# Density and volume per atom of crystals of space group Imma: Calculated Values

The density and volume per atom of 8 crystals of space group Imma were computed in UPET 0.3.1 at the PET-OMAD-S level and are listed here. The mean atomic mass is not a calculated result but follows from the formula.

| crystal | mean atomic mass (u) | density (g/cm³) | volume per atom (Å³) |
|---|---|---|---|
| Ge2SiN4 | 32.77 | 5.819 | 9.35 |
| ZnAlGaO4 | 32.30 | 5.403 | 9.93 |
| MgGa2O4 | 32.54 | 5.309 | 10.18 |
| Nb2CN | 52.96 | 8.139 | 10.80 |
| WMoO6 | 46.97 | 5.593 | 13.95 |
| SnO2 | 50.24 | 3.853 | 21.65 |
| WSe3 | 105.19 | 7.849 | 22.25 |
| Si2Sn | 58.29 | 4.027 | 24.04 |

Where the volume per atom is larger, the mean atomic mass is usually higher too. Compare ZnAlGaO4 with Ge2SiN4: the volume per atom is 9.93 Å³ against 9.35 Å³, while the mean atomic mass is 32.30 u against 32.77 u, so ZnAlGaO4 has the lower mean atomic mass despite the larger volume per atom. The largest volume per atom in the table belongs to Si2Sn, at 24.04 Å³, and the smallest to Ge2SiN4, at 9.35 Å³.